Distance to the site's neighbours, maximum gap near the Fermi level and change in volume per atom across a set of oxygen-doped crystals

For 13 oxygen-doped crystals the table gives distance to the site's neighbours, maximum gap near the Fermi level and change in volume per atom. The numbers were calculated with r2SCAN, run in VASP 6.6.1.

```
crystal   crystal structure                     defect  mean distance to neighbours (Å)  max. gap near the Fermi level (eV)  change in volume (%)
Si3Ge3N8                P-6  O-doped, cell of 28 atoms                             1.81                                 3.1                  1.73
GaN             zinc blende  O-doped, cell of 32 atoms                             2.03                                 1.9                  1.31
B6PN5                    R3  O-doped, cell of 48 atoms                             1.70                                 2.7                  1.18
Si5GeN8                R-3m  O-doped, cell of 28 atoms                             1.98                                 2.7                  1.03
GeN2                   Pa-3  O-doped, cell of 24 atoms                             1.95                                 1.3                  0.84
AlIn3N4                  Pm  O-doped, cell of 32 atoms                             2.14                                 0.6                  0.62
LiF                wurtzite  O-doped, cell of 36 atoms                             1.94                                 4.9                  0.54
Zn3MoN4              Pmn2_1  O-doped, cell of 32 atoms                             2.06                                 2.2                  0.30
SiC             zinc blende  O-doped, cell of 54 atoms                             2.01                                 1.7                 −0.14
Sc4InN5                R-3m  O-doped, cell of 30 atoms                             2.33                                 0.9                 −0.17
Sc5AlN6                C2/m  O-doped, cell of 24 atoms                             2.27                                 0.7                 −0.52
Sr2BrN                 R-3m  O-doped, cell of 28 atoms                             2.66                                 2.2                 −1.11
ZnS             zinc blende  O-doped, cell of 32 atoms                             2.05                                 2.3                 −2.83
```

O-doped Sr2BrN has the largest distance to the site's neighbours in the table, 2.66 Å, while O-doped B6PN5 has the smallest, 1.70 Å. Crystals with a larger change in volume per atom tend to have a smaller distance to the site's neighbours, though not in every case. Take O-doped GaN and O-doped LiF: the change in volume per atom is larger for O-doped GaN (1.31 % against 0.54 %), but the distance to the site's neighbours is larger (2.03 Å against 1.94 Å).